**Films that contain barium: calculated work function and density of states near the Fermi level**

We used VASP 6.6.1 with r2SCAN to calculate the work function and density of states near the Fermi level of 19 films that contain barium, and the table summarizes what came out. The crystal structures had been relaxed beforehand with PBEsol.

| crystal | crystal structure | film | work function (eV) | DOS within 0.2 eV of the Fermi level (states/eV per atom) |
|---|---|---|---|---|
| BaCu2BiAs(101) | – | 8 Å, Bi at the surface | 4.618 | 0.48 |
| BaNi2As2(001) | C2/m | 7.8 Å | 4.134 | 0.52 |
| BaIn2SiGe(100) | I4mm | 9.2 Å | 3.736 | 0.46 |
| BaIn4(100) | I4/mmm | 4.9 Å | 3.793 | 0.73 |
| BaMg2(10-10) | – | 11 Å, Mg at the surface | 2.372 | 0.90 |
| BaSn3(0001) | – | 8 Å, Sn at the surface | 3.620 | 0.63 |
| BaPb3(0001) | R-3m | 22.9 Å | 3.119 | 0.45 |
| BaSi2(11-20) | P6/mmm | 8.2 Å | 3.144 | 0.28 |
| BaPtSi3(100) | I4mm | 6.6 Å | 3.696 | 0.45 |
| BaMo3Te3(0001) | – | 11 Å, Ba at the surface | 3.253 | 0.49 |
| Ba4Mg7In(10-10) | – | 11 Å, In at the surface | 2.406 | 0.86 |
| RaBa2(110) | – | 11 Å, Ba at the surface | 2.378 | 1.04 |
| BaTaS3(10-10) | P6_3/mmc | 17.6 Å | 2.880 | 0.25 |
| BaAl4(100) | I4/mmm | 9.0 Å | 3.499 | 0.43 |
| Ba2TiMnSe6(10-10) | – | 12 Å, Se at the surface | 4.165 | 0.24 |
| BaCo2Ge2(100) | I4/mmm | 9.9 Å | 3.736 | 0.72 |
| BaRu2As2(101) | I4/mmm | 7.8 Å | 4.179 | 0.82 |
| BaNiS2(100) | P4/nmm | 4.3 Å | 4.033 | 0.87 |
| BaRu2SbAs(101) | – | 8 Å, Sb at the surface | 4.426 | 0.86 |

At one end of the range sits BaCu2BiAs(101), whose work function is 4.618 eV, and at the other end sits BaMg2(10-10), with 2.372 eV. No consistent trend links the density of states near the Fermi level to the work function in these data. The 4 crystals that contain arsenic have a mean work function of 4.339 eV, compared with 3.322 eV for the others. A similar density of states near the Fermi level, 0.86 states/eV per atom for Ba4Mg7In(10-10) and 0.87 states/eV per atom for BaNiS2(100), does not mean a similar work function here: the values are 2.406 eV and 4.033 eV.